This table collects calculated Debye temperature and minimum optical phonon frequency for 9 crystals that contain silicon. All values come from SevenNet-0 calculations carried out in SevenNet 0.13.0.

```
crystal	elastic Debye temperature (K)	min. optical phonon at Γ (cm⁻¹)
HfCoNiSi2 (I-4m2)	318.70	100.07
CoPtSiGe (Pm)	274.24	67.15
VNiSi (half-Heusler)	374.08	223.07
Cd2SiGeN4 (Pc)	474.85	86.04
MgSiO3 (Imm2)	755.95	169.13
Co3IrSi8 (Cmmm)	223.56	-55.52
CdSiCS (P3m1)	429.55	96.46
K2Si2Sn2O7 (P-3m1)	333.13	59.41
TiSiC2 (Cm)	611.80	112.79
```

There is a general tendency for the minimum optical phonon frequency to be higher in crystals with a higher Debye temperature. One exception is Cd2SiGeN4: its Debye temperature of 474.85 K is higher than the 318.70 K of HfCoNiSi2, but its minimum optical phonon frequency, 86.04 cm⁻¹, is lower than that of HfCoNiSi2, 100.07 cm⁻¹. The minimum optical phonon frequency ranges from -55.52 cm⁻¹ for Co3IrSi8 to 223.07 cm⁻¹ for VNiSi. Where the table gives a phonon frequency with a minus sign, the frequency is imaginary, and the structure cannot be regarded as stable in this form.